Listed below are 19 crystals of three elements with their mean nearest-neighbour distance and density, as computed with PET-OMAD-S in UPET. Values of the mean atomic mass were not calculated but follow from the composition stated in the formula.

```
crystal	mean nearest-neighbour distance (Å)	mean atomic mass (u)	density (g/cm³)
ZnSnAs2 (P-4m2)	2.492	83.5	5.5
Ge2SnO6 (C222)	1.759	40.0	3.6
Y4Bi3As (Pm-3m)	3.063	132.2	7.6
TaW2Mo2 (Fmm2)	2.713	148.1	15.5
YInAg2 (Heusler)	2.978	104.9	8.6
GaIn5Sb6 (Pm)	2.764	114.5	5.7
AlCuAg (R3m)	2.584	66.1	7.6
Al3GaIr4 (Im-3m)	2.595	114.9	14.2
CsSnBr3 (cubic perovskite)	3.117	98.3	4.3
In2AsN (P-4m2)	2.325	79.6	6.2
AlCoCu2 (P4/mmm)	2.471	53.3	7.8
YZnPt (I4mm)	2.804	116.5	10.4
Ba2CaN2 (I4/mmm)	2.414	68.6	4.5
GaAlAs2 (C222)	2.456	61.6	4.5
BaCuF4 (Cmc2_1)	2.089	46.1	5.4
CrReS6 (P4/m)	2.159	53.8	4.7
Si5GeN8 (Cc)	1.740	23.2	3.6
VCoSi (Pnma)	2.309	46.0	6.5
Sn2Pb3S5 (C2/m)	2.891	101.9	6.8
```

A higher density tends to accompany a higher mean atomic mass, though not in every case. VCoSi departs from this tendency: its density is higher than that of CsSnBr3 (6.5 g/cm³ against 4.3 g/cm³), yet its mean atomic mass is lower (46.0 u against 98.3 u). Density is the ratio of mean atomic mass to volume per atom, so the larger volume per atom of CsSnBr3 (38.145 Å³, against 11.659 Å³ for VCoSi) makes it the less dense crystal in spite of its heavier atoms.